We have now calculated the longitudinal speed of sound, bulk modulus, shear modulus and elastic constant C33 for 12 crystals of three elements, using SevenNet-l3i5 in SevenNet, and the results are collected in the table.

| crystal | structure | longitudinal speed of sound (km/s) | bulk modulus (GPa) | shear modulus (GPa) | C33 (GPa) |
|---|---|---|---|---|---|
| Mg3Cu2O5 | I4/mmm | 7.23 | 163 | 68.54 | 215.1 |
| GaWN2 | P6_3/mmc | 6.94 | 450 | 58.92 | 682.1 |
| NbCuO3 | R-3c | 6.71 | 200 | 50.15 | 228.4 |
| FeCo2Si6 | P-3m1 | 6.61 | 182 | 23.31 | 242.5 |
| Sc6AsN5 | P31m | 6.42 | 110 | 28.45 | 114.6 |
| Co2NiCu | I4/mmm | 6.26 | 240 | 83.55 | 333.1 |
| Ta2Al3C4 | P6_3/mmc | 6.04 | 206 | 63.69 | 273.1 |
| Co2NiRh | P3m1 | 5.81 | 226 | 77.31 | 402.5 |
| Ni8Si7Ge | R3 | 5.69 | 173 | 28.86 | 190.0 |
| MnCdO2 | R-3m | 5.19 | 119 | 44.65 | 192.5 |
| MnFe6Co | P4/mmm | 5.04 | 126 | 60.51 | 117.4 |
| ThSeO | P4/nmm | 4.34 | 113 | 47.20 | 120.7 |

At the top end of the elastic constant C33 column is GaWN2 (682.1 GPa), and at the bottom end is Sc6AsN5 (114.6 GPa). On the whole, the elastic constant C33 follows the bulk modulus upward, although some crystals may not fit the trend. A case that breaks the pattern is NbCuO3 next to FeCo2Si6. Its bulk modulus is higher, 200 GPa compared with 182 GPa, and still its elastic constant C33 is lower, 228.4 GPa compared with 242.5 GPa.